The table lists the effective electron mass, formation energy and band gap of 6 crystals that contain aluminium, calculated with PBE in SIESTA 5.4.2. The column of mean atomic mass is taken from the formula of each crystal.

```
crystal     structure  electron mass (mₑ)  formation energy (eV/atom)  mean atomic mass (u)  band gap (eV)
Al2GaIn5P8       Fmm2                0.10                      -0.347                    59            1.1
YAlN2            Ima2                0.26                      -1.375                    36            1.5
HfAl2PbO6      P4/mmm                0.49                      -2.489                    54            2.2
Zn2Al3InO8       R-3m                0.28                      -2.287                    32            2.7
LaYAlGaO6          R3                0.57                      -3.020                    42            4.5
ScAlSi2O7          C2                1.89                      -2.956                    22            4.5
```

Crystals with a larger effective electron mass tend to have a larger band gap, though not in every case. HfAl2PbO6 has a larger effective electron mass than Zn2Al3InO8 (0.49 mₑ against 0.28 mₑ). Its band gap, at 2.2 eV, is nevertheless smaller than the 2.7 eV of Zn2Al3InO8.